### Calculated volume per atom, transverse speed of sound and Young's modulus of crystals that contain indium

Calculations with PET-MAD-S 1.6 in UPET 0.3.1 gave the volume per atom, transverse speed of sound and Young's modulus shown here. The table contains 17 crystals that contain indium. Unlike the other columns, the mean atomic mass is fixed by the formula.

<table>
<tr><th>crystal</th><th>structure</th><th>mean atomic mass (u)</th><th>volume per atom (Å³)</th><th>transverse speed of sound (km/s)</th><th>Young's modulus (GPa)</th></tr>
<tr><td>Li2In2Ag</td><td>R3m</td><td>70</td><td>18.90</td><td>1.657</td><td>45.4</td></tr>
<tr><td>Na2InBr2Cl</td><td>P3m1</td><td>59</td><td>28.05</td><td>1.736</td><td>27.3</td></tr>
<tr><td>In4Se3S</td><td>Pm-3m</td><td>91</td><td>24.58</td><td>1.914</td><td>59.4</td></tr>
<tr><td>InAs</td><td>rock salt</td><td>95</td><td>22.98</td><td>2.098</td><td>78.2</td></tr>
<tr><td>In5Sb2AsN2</td><td>C2</td><td>92</td><td>24.28</td><td>2.179</td><td>78.4</td></tr>
<tr><td>Al5InSb6</td><td>Pmm2</td><td>82</td><td>30.37</td><td>2.368</td><td>64.2</td></tr>
<tr><td>AlGaInSb2P</td><td>C222_1</td><td>81</td><td>27.74</td><td>2.474</td><td>75.3</td></tr>
<tr><td>Al7Ga2InSb6As4</td><td>Pm</td><td>74</td><td>27.21</td><td>2.618</td><td>78.0</td></tr>
<tr><td>Al3In3Sb2AsP3</td><td>Aem2</td><td>70</td><td>25.89</td><td>2.661</td><td>80.6</td></tr>
<tr><td>Al3InSb2P2</td><td>Pmm2</td><td>63</td><td>25.92</td><td>2.797</td><td>80.2</td></tr>
<tr><td>AlGaIn2P4</td><td>Cm</td><td>56</td><td>22.89</td><td>3.078</td><td>98.3</td></tr>
<tr><td>GaIn2N3</td><td>P3m1</td><td>57</td><td>14.18</td><td>3.117</td><td>168.2</td></tr>
<tr><td>AlInP2</td><td>Cm</td><td>51</td><td>23.00</td><td>3.198</td><td>96.2</td></tr>
<tr><td>V2GaInO8</td><td>P-1</td><td>35</td><td>10.47</td><td>3.471</td><td>170.9</td></tr>
<tr><td>GaIn4BN6</td><td>Cm</td><td>52</td><td>12.64</td><td>3.498</td><td>216.4</td></tr>
<tr><td>Al5InP6</td><td>Pmm2</td><td>36</td><td>21.31</td><td>3.933</td><td>110.3</td></tr>
<tr><td>YSc2In3N6</td><td>P3m1</td><td>51</td><td>12.44</td><td>4.035</td><td>274.4</td></tr>
</table>

The transverse speed of sound mostly rises with the Young's modulus. Crystals with a higher Young's modulus usually show a higher transverse speed of sound. InAs and Al5InSb6 go against this tendency. InAs has the higher Young's modulus of the two (78.2 GPa against 64.2 GPa). Yet its transverse speed of sound is lower (2.098 km/s against 2.368 km/s). In5Sb2AsN2 and AlGaInSb2P form one more exception. With 78.4 GPa, In5Sb2AsN2 has a higher Young's modulus than AlGaInSb2P with 75.3 GPa. Even so, In5Sb2AsN2 has a lower transverse speed of sound, at 2.179 km/s against 2.474 km/s. For the 4 crystals that contain nitrogen, the Young's modulus averages 184.3 GPa. For all others it averages 81.9 GPa.